Computed mean nearest-neighbour distance and density across crystals of space group P-3m1

The table below lists the mean nearest-neighbour distance and density of 14 crystals of space group P-3m1. All values were calculated with PBE in CP2K.

\begin{tabular}{lrr}
\hline
crystal & mean nearest-neighbour distance (Å) & density (g/cm³) \\
\hline
MgAl2C2 & 2.11 & 2.918 \\
K3Cr2CuO8 & 1.94 & 3.194 \\
BaMg2Sb2 & 3.07 & 4.239 \\
TiSn & 2.78 & 5.601 \\
LaYGa2O6 & 2.03 & 5.615 \\
Ge2SnSe3 & 2.88 & 5.640 \\
CaCd2Sb2 & 3.00 & 5.661 \\
TiAl2Ni3 & 2.53 & 6.102 \\
ZnSn2Te3 & 3.07 & 6.314 \\
CdSnPb4Te6 & 3.22 & 7.414 \\
Pb3Te2Se & 3.21 & 7.802 \\
Ru2Ge3 & 2.56 & 8.580 \\
Al3Co2Ir & 2.48 & 8.773 \\
ScGaAu2O4 & 2.08 & 8.874 \\
\hline
\end{tabular}

Knowing the density of a crystal here tells you little about its mean nearest-neighbour distance, because the two do not track each other in any clear way. With a density of 5.615 g/cm³, LaYGa2O6 is close to Ge2SnSe3 at 5.640 g/cm³. Their mean nearest-neighbour distances are not close, though, at 2.03 Å and 2.88 Å.